Net spin moment per atom, mean nearest-neighbour distance and density of crystals of space group P-4m2

The table below lists 7 crystals of space group P-4m2 with their net spin moment per atom, mean nearest-neighbour distance and density, all calculated with PBE in VASP.

```
crystal     net moment per atom (μB)  mean nearest-neighbour distance (Å)  density (g/cm³)
MnFeNi4Pt2                     1.245                                 2.60            12.09
LiNd2AgBi4                     0.828                                 3.12             9.19
FeNi3Pt4                       0.751                                 2.60            15.49
LiNd2AgP4                      0.734                                 2.70             5.76
Sc3V3Tl2C2                     0.297                                 2.31             7.39
ZrV3O8                         0.250                                 1.94             4.32
Zn5CuO6                        0.083                                 2.00             5.47
```

Of all entries, LiNd2AgBi4 has the largest mean nearest-neighbour distance (3.12 Å), while the mean nearest-neighbour distance of ZrV3O8 is smallest (1.94 Å). There is a tendency for the mean nearest-neighbour distance to be larger where the net spin moment per atom is larger. MnFeNi4Pt2 and LiNd2AgP4 go against this: the net spin moment per atom of MnFeNi4Pt2 is larger (1.245 μB against 0.734 μB), yet its mean nearest-neighbour distance is smaller (2.60 Å against 2.70 Å). Volumes from PBE usually come out slightly larger than measured ones, which makes the densities slightly too low.